I calculated the longitudinal speed of sound, Young's modulus and elastic constant C13 of 13 crystals that contain aluminium with r2SCAN. The program used was the unnamed code. The results are collected in the table.

```
crystal     structure  longitudinal speed of sound (km/s)  Young's modulus (GPa)  C13 (GPa)
ScZnAlO4          R3m                                8.12                 199.07        134
AlIn3Sb3P         R3m                                4.13                  68.75         28
Al3CuAg          P3m1                                5.49                 105.78         53
AlGaCu2O4       P-3m1                                7.02                 200.69        101
LiAlSi         P4/nmm                                6.53                  64.72         16
MnAl2Si      P6_3/mmc                                8.16                 236.17         57
Al2SbAs          P3m1                                5.30                  92.15         29
AlGa3In2N6       P3m1                                6.88                 218.85         98
HfZn3Al3         R-3m                                5.18                 137.63         39
Al4Co2CuRu     I4/mmm                                7.11                 280.07        144
LuSc2AlO6          R3                                7.43                 234.05        121
AlInCu2O4       P-3m1                                6.22                 141.12        110
Al3CoNiPt        P4mm                                5.89                 216.15        172
```

MnAl2Si has a longitudinal speed of sound of 8.16 km/s. This is the highest longitudinal speed of sound in the table. AlIn3Sb3P has the lowest longitudinal speed of sound, at 4.13 km/s. Most crystals with a higher Young's modulus also show a higher longitudinal speed of sound. This does not have to hold for every pair.

The trend does not hold for HfZn3Al3 and LiAlSi. HfZn3Al3 has a Young's modulus of 137.63 GPa, while LiAlSi has 64.72 GPa. However, HfZn3Al3 has a longitudinal speed of sound of 5.18 km/s, which is lower than the 6.53 km/s of LiAlSi. I split the table into two groups. The 4 crystals that contain oxygen have a mean longitudinal speed of sound of 7.20 km/s. For the rest, the mean is 6.07 km/s.